# Crystals of space group C2/m and their volume per atom and density

For 12 crystals of space group C2/m, the table gives volume per atom and density. The values come from PET-OMat-S calculations run in UPET 0.3.1. The column of mean atomic mass is taken from the formulas alone.

| crystal | mean atomic mass (u) | volume per atom (Å³) | density (g/cm³) |
|---|---|---|---|
| PbSnS2 | 97.5 | 26.0 | 6.22 |
| YGaInN3 | 52.6 | 12.7 | 6.85 |
| GaIn2Te3 | 113.7 | 29.7 | 6.37 |
| CoNi2Sn2S2 | 68.3 | 16.3 | 6.94 |
| V2CdO6 | 34.5 | 12.5 | 4.60 |
| BaCa3O4 | 40.2 | 16.2 | 4.12 |
| Ba3Cd2Sb4 | 124.9 | 36.1 | 5.75 |
| Al6Cu2Rh | 43.5 | 16.6 | 4.37 |
| Ta4Co7Cu | 100.0 | 12.8 | 13.01 |
| CaV2O6 | 26.4 | 15.9 | 2.77 |
| Nb2AlN3 | 42.5 | 10.2 | 6.92 |
| In2Ag3Sn2 | 113.0 | 23.1 | 8.12 |

As a rule, the entries with a larger volume per atom are also those with a higher mean atomic mass. Al6Cu2Rh and Ta4Co7Cu go against this: Al6Cu2Rh has the larger volume per atom of the two (16.6 Å³ against 12.8 Å³), yet its mean atomic mass is lower, 43.5 u against 100.0 u. The volume per atom barely separates YGaInN3 (12.7 Å³) from Ta4Co7Cu (12.8 Å³), whereas the mean atomic mass does: 52.6 u against 100.0 u.